## Calculated defect formation energy and density of states near the Fermi level of point defects in crystals that contain strontium

For 9 point defects in crystals that contain strontium, the defect formation energy and density of states near the Fermi level given here were obtained from PBEsol calculations carried out with SIESTA 5.4.2.

```
crystal,crystal structure,defect,defect formation energy (eV),DOS within 0.4 eV of the Fermi level (states/eV per atom)
SrTiSi2,Pmc2_1,"Sr vacancy, cell of 31 atoms",2.56,0.80
Sr3AlO,Pm-3m,"Al vacancy, cell of 39 atoms",1.52,0.57
SrAlGa,P-6m2,"Al interstitial, cell of 25 atoms",0.87,0.48
SrPd2,cubic Laves,"Sr vacancy, cell of 23 atoms",2.29,0.42
Sr3Zn4Sb4,Immm,"Sb vacancy (6-fold site), cell of 32 atoms",-0.06,0.29
SrAl2Si2,P-3m1,"Sr interstitial, cell of 31 atoms",1.58,0.20
SrZn13,Fm-3c,"Zn vacancy (12-fold site), cell of 27 atoms",1.06,0.19
Sr2AsH,P4/mmm,"As vacancy, cell of 31 atoms",4.45,0.16
SrCuSb,P6_3/mmc,"Sb-on-Cu antisite, cell of 24 atoms",0.99,0.16
```

Among the entries, the As vacancy in Sr2AsH has the highest defect formation energy at 4.45 eV, while the Sb vacancy in Sr3Zn4Sb4 has the lowest, at -0.06 eV. No consistent pattern links the defect formation energy to the density of states near the Fermi level among the crystals listed.

The energies listed are for neutral defects, where atoms are exchanged with the pure elements.